## Crystals that contain oxygen and their calculated mean nearest-neighbour distance and band gap

Each row is one of 11 crystals that contain oxygen, and the columns give the mean nearest-neighbour distance and band gap. The numbers are calculated, using WC as implemented in SIESTA 5.4.2.

| crystal | mean nearest-neighbour distance (Å) | band gap (eV) |
|---|---|---|
| Sr3TiNb2O9 (P-3m1) | 2.15 | 0.0 |
| Mg3CdO4 (Pm-3m) | 2.21 | 1.1 |
| ZrGe2SnO6 (P4/mmm) | 2.19 | 1.3 |
| Li3AlGa2S5O (Cm) | 2.27 | 1.5 |
| SnO2 (P6_222) | 1.96 | 1.7 |
| AlGa3O6 (Cm) | 1.87 | 2.4 |
| HfTiO4 (P4/nbm) | 1.92 | 2.9 |
| WPbO4 (I4_1/a) | 1.94 | 3.1 |
| SrCaZr2O6 (Cmmm) | 2.17 | 3.2 |
| Zr3HfO8 (C222) | 2.06 | 3.9 |
| La2LuYO6 (P3m1) | 2.29 | 4.0 |

The mean nearest-neighbour distance spans from 1.87 Å for AlGa3O6 up to 2.29 Å for La2LuYO6. Knowing the band gap of a crystal here doesn't let you guess its mean nearest-neighbour distance. There is no clear pattern between them.